Please find below the formation energy and minimum direct gap of 9 crystals of space group R3m, which I calculated with rVV10 in VASP. I should add that the mean atomic mass comes from the formula, not from the calculations.

```
crystal,formation energy (eV/atom),minimum direct gap (eV),mean atomic mass (u)
WTe2,0.0395,0.992,146.35
ScGeSbTe4,-0.2786,0.189,107.11
GeBiSbSe4,-0.2886,0.416,102.75
GeTe,-0.1255,0.872,100.11
GeBiSbS4,-0.3817,0.259,75.94
HfGeN2,-0.5500,1.454,69.78
GeSb2S4,-0.3436,0.231,63.48
ScGeSbS4,-0.9379,0.387,52.51
ScInGeS4,-1.0282,0.995,51.52
```

The highest formation energy belongs to WTe2 (0.0395 eV/atom), and the lowest formation energy to ScInGeS4 (-1.0282 eV/atom). There is a general tendency for the formation energy to be higher where the mean atomic mass is higher. For ScGeSbTe4 and GeTe the tendency is reversed. The mean atomic mass is 107.11 u for ScGeSbTe4 and 100.11 u for GeTe, while the formation energy is -0.2786 eV/atom and -0.1255 eV/atom, so that the formation energy of ScGeSbTe4 is lower despite its higher mean atomic mass. The mean formation energy is -0.7482 eV/atom for the 3 crystals that contain scandium, against -0.2750 eV/atom for the rest. Please bear in mind that some of these crystals exist only on paper, and calculations of this kind cannot show whether all of them can be made.